Here we collect calculated distance to the site's neighbours and substitution energy for 7 point defects in crystals that contain tantalum. The calculations used PBEsol and were run in the unnamed plane-wave code.

```
crystal	crystal structure	defect	mean distance to neighbours (Å)	substitution energy (eV)
Y3TaO7	Cmcm	Mo-doped, cell of 44 atoms	1.96	3.78
Ta2O5	C2/c	Au-doped, cell of 42 atoms	1.99	11.56
TaNbN2	P-6m2	C-doped, cell of 48 atoms	2.19	1.17
ScTaPb2O6	Amm2	Bi-doped, cell of 30 atoms	2.28	1.48
TaW2Si6	C2/m	Hf-doped, cell of 45 atoms	2.68	0.31
Ta2RuW	P4/mmm	Hf-doped, cell of 32 atoms	2.78	-0.21
Ta3Au	Pm-3n	Pt-doped, cell of 32 atoms	2.87	-1.42
```

The distance to the site's neighbours is largest for Pt-doped Ta3Au (2.87 Å) and smallest for Mo-doped Y3TaO7 (1.96 Å). Crystals with a higher substitution energy mostly have a smaller distance to the site's neighbours, though this is a tendency and not a strict rule. Au-doped Ta2O5 and Mo-doped Y3TaO7 go against this trend. Au-doped Ta2O5 has the higher substitution energy of the two (11.56 eV against 3.78 eV), yet its distance to the site's neighbours (1.99 Å) is larger than that of Mo-doped Y3TaO7 (1.96 Å). The mean distance to the site's neighbours is 2.08 Å for the 3 crystals that contain oxygen and 2.63 Å for all others. The defects are neutral, and their energies are for atoms exchanged with the pure elements.